### Mean nearest-neighbour distance and band gap of crystals of three elements

The table gives the mean nearest-neighbour distance and band gap calculated for 9 crystals of three elements. The calculations were performed with VASP 6.6.1 at the PBE0 level. The mean atomic mass in the table is not a result of the calculations but follows directly from the chemical formula.

| crystal | mean nearest-neighbour distance (Å) | band gap (eV) | mean atomic mass (u) |
|---|---|---|---|
| Pb4TeSe3 (Cmmm) | 3.09 | 1.243 | 149 |
| AlAgTe2 (I-42d) | 2.67 | 2.699 | 98 |
| AlCuTe2 (I-42d) | 2.61 | 2.826 | 86 |
| Bi2SeO2 (I4/mmm) | 2.50 | 1.813 | 106 |
| Sb2SeO2 (I4/mmm) | 2.42 | 1.139 | 71 |
| HgPbS2 (P-4m2) | 2.65 | 1.883 | 118 |
| ScInN2 (P-4m2) | 2.12 | 3.015 | 47 |
| GaCuSe2 (I-42d) | 2.43 | 2.006 | 73 |
| AlAuTe2 (I-42d) | 2.66 | 1.759 | 120 |

Crystals with a larger mean nearest-neighbour distance tend to have a higher mean atomic mass as well. Contrary to this tendency, AlAgTe2 has a larger mean nearest-neighbour distance than HgPbS2 (2.67 Å against 2.65 Å), while its mean atomic mass is lower (98 u against 118 u). The mean nearest-neighbour distance ranges from 2.12 Å for ScInN2 to 3.09 Å for Pb4TeSe3.